# The density, volume per atom and formation energy of crystals that contain indium

Below are calculated values for 10 crystals that contain indium. The table gives the density, volume per atom and formation energy, computed with PBEsol in VASP. The mean atomic mass column is not computed. It is fixed by the chemical formula.

```
crystal        structure  density (g/cm³)  volume per atom (Å³)  formation energy (eV/atom)  mean atomic mass (u)
In6Se               R-3m             5.50                  33.1                        0.06                109.70
AlGaIn2O4          P-31m             6.63                  12.2                       −1.89                 48.79
YAl2InN4            P2/m             6.02                  10.8                       −0.97                 39.21
YSc3In2N6           Pmm2             6.10                  12.2                       −1.26                 44.79
GaInP2              Amm2             4.52                  22.6                       −0.28                 61.62
Al3Ga2InAs3P3         Cm             4.05                  22.3                       −0.39                 54.41
TiInO3               R3c             6.15                  11.4                       −2.26                 42.14
In2AsP              Ama2             5.20                  26.8                       −0.19                 83.88
AlInAsP3            P3m1             3.82                  22.4                       −0.09                 51.61
Ga5InSb5P           Pmm2             5.46                  28.0                       −0.11                 91.93
```

The highest formation energy belongs to In6Se, at 0.06 eV/atom. The lowest belongs to TiInO3, at −2.26 eV/atom. As a tendency, the volume per atom is larger in crystals whose formation energy is higher. YAl2InN4 and AlGaIn2O4 break the tendency. With −0.97 eV/atom, YAl2InN4 has a higher formation energy than AlGaIn2O4, which has −1.89 eV/atom. Yet the volume per atom of YAl2InN4, 10.8 Å³, is smaller than that of AlGaIn2O4, 12.2 Å³. The mean formation energy is −0.21 eV/atom for the 5 crystals that contain phosphorus, and −1.26 eV/atom for the others.